## Computed bulk modulus, shear modulus and lattice parameter b in crystals of space group Pm that contain arsenic

This table holds the bulk modulus, shear modulus and lattice parameter b of 12 crystals of space group Pm that contain arsenic. All values were computed in UPET 0.3.1 at the PET-OMat-S+D3(BJ) level.

```
crystal         bulk modulus (GPa)  shear modulus (GPa)  b (Å)
AlGaInAs3                    63.48                32.37  4.113
Ga2In2Sb2AsP                 52.45                25.16  4.284
Bi4Sb3AsTe6Se6               35.09                18.35  4.184
Al3InSbAsP2                  66.88                34.27  4.088
AlInSbAs                     53.23                25.65  4.320
In4SbAsP2                    53.19                24.94  4.319
AlGaInSb2As                  51.79                26.19  4.321
In8As5P3                     56.79                26.86  4.263
Ga4SbAsP2                    65.91                38.51  4.012
Al4SbAsP2                    72.39                35.54  4.007
Bi4SbAs3Te6Se6               38.99                20.57  4.109
Al4Ga3InAs2P6                78.96                43.15  3.925
```

Sorting by bulk modulus roughly sorts by lattice parameter b as well, but in the opposite direction. Compare AlInSbAs and Bi4Sb3AsTe6Se6: the bulk modulus is 53.23 GPa for AlInSbAs and 35.09 GPa for Bi4Sb3AsTe6Se6, while the lattice parameter b is 4.320 Å and 4.184 Å. So here the higher bulk modulus goes with the larger lattice parameter b.

Split by whether they contain indium, the crystals give mean lattice parameters b of 4.204 Å (the 8 that do) and 4.078 Å (the rest). The largest lattice parameter b in the set belongs to AlGaInSb2As at 4.321 Å, the smallest to Al4Ga3InAs2P6 at 3.925 Å.